Calculated volume per atom, bulk modulus and density of crystals of space group P4/mmm

For 15 crystals of space group P4/mmm, the volume per atom, bulk modulus and density were calculated with r2SCAN in VASP 6.6.1 and are given in the table.

\begin{tabular}{lrrr}
\hline
crystal & volume per atom (Å³) & bulk modulus (GPa) & density (g/cm³) \\
\hline
BaSrCl4 & 30.74 & 34.9 & 3.30 \\
HgCdSe2 & 23.40 & 68.5 & 8.35 \\
GeSnS2 & 22.20 & 61.5 & 4.78 \\
Ca6SiGeO2 & 20.91 & 65.4 & 2.96 \\
WS2O & 20.80 & 138.3 & 5.27 \\
AuPd2Sn & 16.97 & 153.9 & 12.93 \\
AlAg & 16.53 & 101.5 & 6.77 \\
TiAlPt2 & 14.79 & 207.9 & 13.05 \\
NiRu & 12.08 & 276.3 & 10.98 \\
Sc5InN6 & 11.69 & 201.9 & 5.02 \\
CdCoO2 & 11.60 & 163.1 & 7.28 \\
ZrMoCN & 11.32 & 288.3 & 7.82 \\
NbWC2 & 10.87 & 350.6 & 11.48 \\
HfMoN2 & 10.84 & 311.8 & 11.58 \\
Mg3ZnO4 & 9.38 & 175.7 & 4.48 \\
\hline
\end{tabular}

As a tendency, the volume per atom and the bulk modulus move in opposite directions. TiAlPt2 has a larger volume per atom than CdCoO2, 14.79 Å³ against 11.60 Å³. Its bulk modulus is nevertheless higher, 207.9 GPa against 163.1 GPa. The 3 crystals that contain nitrogen have a mean bulk modulus of 267.3 GPa. The others have a mean bulk modulus of 149.8 GPa.